## Calculated surface energy and mean nearest-neighbour distance for films with (100) faces that contain antimony

The following 18 films with (100) faces that contain antimony were calculated with PET-OMAD-S in UPET, and the table reports their surface energy and mean nearest-neighbour distance.

```
crystal          crystal structure    film  surface energy (J/m²)  mean nearest-neighbour distance (Å)
LaSbTe(100)                 P4/nmm   6.5 Å                  0.755                                3.126
LaAgSb2(100)                P4/nmm   4.4 Å                  0.762                                2.874
NaZnSb(100)                 P4/nmm  11.2 Å                  0.418                                2.820
TaNbSb2(100)                  Imm2   7.4 Å                  1.817                                2.754
InAu3Sb2(100)               I4/mmm   7.9 Å                  0.652                                2.745
AlIn2Sb3(100)                I-4m2   6.9 Å                  0.491                                2.744
SrCu2Sb2(100)               P4/nmm   9.1 Å                  0.626                                2.701
SbSe3(100)                  P4/mmm   8.7 Å                  0.076                                2.660
AlGa2Sb3(100)                 Imm2   6.5 Å                  0.555                                2.643
In3SbAs2(100)                 Imm2   4.5 Å                  0.419                                2.636
In3SbAsP(100)                 Imm2   6.5 Å                  0.536                                2.625
VSbTe4(100)                 Pmn2_1   5.4 Å                  0.267                                2.619
In5Sb2P3(100)                 Imm2   8.6 Å                  0.518                                2.589
KAgSb2S4(100)                   C2  10.2 Å                  0.158                                2.524
Al2InSbAs2(100)               Imm2   6.3 Å                  0.625                                2.515
Ga3Sb2As(100)                 Imm2   8.6 Å                  0.529                                2.510
Ga3SbAs2(100)                   C2  12.4 Å                  0.547                                2.476
AlGa2SbP2(100)               I-4m2   6.1 Å                  0.762                                2.398
```

Comparing the mean nearest-neighbour distance with the surface energy across the table reveals no consistent pattern. TaNbSb2(100) and AlIn2Sb3(100) have nearly the same mean nearest-neighbour distance (2.754 Å and 2.744 Å) but clearly different surface energies (1.817 J/m² and 0.491 J/m²).